**Table of ionisation energy, surface energy and band gap for films that contain phosphorus**

This table holds calculated values of the ionisation energy, surface energy and band gap for 11 films that contain phosphorus. The calculations were done in VASP 6.6.1 at the PBE level.

```
crystal         crystal structure    film  ionisation energy (eV)  surface energy (J/m²)  band gap (eV)
GaPSe4(100)                   I-4   9.0 Å                   5.831                   0.26          1.249
Al4GaP5(11-20)                R3m   5.8 Å                   5.581                   0.92          0.485
Al3BP4(010)                    Cm   7.4 Å                   5.570                   0.62          1.603
In3AsPN(11-20)               P3m1   4.0 Å                   5.276                   0.29          1.424
Al2GaAs2P(010)               Imm2  12.0 Å                   5.261                   0.73          1.141
In2AsP(100)                Pmn2_1   4.3 Å                   5.249                   0.40          1.688
Ga2AsP(110)                Pmc2_1  10.3 Å                   5.066                   0.54          1.240
In3SbP2(11-20)               P3m1   6.6 Å                   5.006                   0.45          0.613
In5As4P(11-20)                R3m   6.5 Å                   4.970                   0.50          0.590
BP(10-10)                wurtzite  13.8 Å                   4.952                   1.45          0.496
GaP(11-20)                   R-3m   5.8 Å                   4.952                   0.84          0.175
```

Among these crystals, In2AsP(100) has the largest band gap, at 1.688 eV, and GaP(11-20) the smallest band gap, at 0.175 eV. Crystals with a higher surface energy mostly have a smaller band gap, although this is a tendency rather than a strict rule. An exception appears with Al3BP4(010) and In3SbP2(11-20). The band gap of Al3BP4(010) is larger (1.603 eV, against 0.613 eV for In3SbP2(11-20)), even though Al3BP4(010) has the higher surface energy (0.62 J/m², against 0.45 J/m²).